# Grüneisen parameter and bulk modulus of crystals that contain titanium: Calculated Values

This table covers 9 crystals that contain titanium. Their Grüneisen parameter and bulk modulus come from PBEsol calculations run in VASP. The mean atomic mass is not a calculated result but follows from the formula.

| crystal | structure | mean atomic mass (u) | Grüneisen parameter at 300 K | bulk modulus (GPa) |
|---|---|---|---|---|
| Lu3TiH8 | Pm-3m | 48.40 | 1.01 | 107.9 |
| ZrTi3 | Cu3Au type | 58.71 | 1.20 | 108.6 |
| Hf3Ti | Cu3Au type | 145.83 | 1.26 | 109.7 |
| TiTaAl2 | Pmmm | 70.70 | 1.46 | 143.3 |
| Mg3TiB8 | P6/mmm | 17.27 | 1.32 | 177.5 |
| TiN | P6_3/mmc | 30.94 | 1.25 | 240.6 |
| ScTi2B6 | R-3m | 22.84 | 1.26 | 241.6 |
| ZrTi3C4 | Pm-3m | 35.36 | 1.65 | 251.8 |
| TiMoN2 | P-6m2 | 42.96 | 1.52 | 332.9 |

ZrTi3C4 has the largest Grüneisen parameter, 1.65, while Lu3TiH8 has the smallest, 1.01. In most pairs, the crystal with the higher bulk modulus also has the larger Grüneisen parameter. The tendency fails for ScTi2B6 and TiTaAl2. Although ScTi2B6 has the higher bulk modulus, 241.6 GPa against 143.3 GPa, its Grüneisen parameter of 1.26 is smaller than the 1.46 of TiTaAl2.